# Computed degrees of spin polarisation near the Fermi level for crystals of three elements

For 10 crystals of three elements, the degrees of spin polarisation near the Fermi level given below were obtained from OFR2 calculations carried out in VASP 6.6.1. The mean atomic mass is not a result of the calculations but follows directly from the chemical formula.

\begin{tabular}{lrrr}
\hline
crystal & structure & mean atomic mass (u) & degree of spin polarisation (\%) \\
\hline
MnCo2Sn & Heusler & 72.9 & 74.43 \\
MgVN2 & P6\_3/mmc & 25.8 & 61.60 \\
NiBiO3 & Imma & 63.1 & 44.24 \\
MnAu2Sn & Heusler & 141.9 & 38.09 \\
MnAg2Sn & Heusler & 97.3 & 30.76 \\
Ti3VN4 & Pm-3m & 31.3 & 30.28 \\
MnPt2Sn & Heusler & 141.0 & 18.29 \\
MnInCo2 & Heusler & 71.9 & 13.25 \\
MnPd2Sn & Heusler & 96.6 & 12.61 \\
BaRuO3 & cubic perovskite & 57.3 & 10.87 \\
\hline
\end{tabular}

With 74.43 %, MnCo2Sn has the highest degree of spin polarisation near the Fermi level of all entries, whereas the degree of spin polarisation near the Fermi level of BaRuO3, 10.87 %, is the lowest. Within this set, the mean atomic mass gives no useful indication of the degree of spin polarisation near the Fermi level. Although the mean atomic mass of MnCo2Sn, 72.9 u, is almost equal to that of MnInCo2, 71.9 u, their degrees of spin polarisation near the Fermi level differ clearly, at 74.43 % and 13.25 %.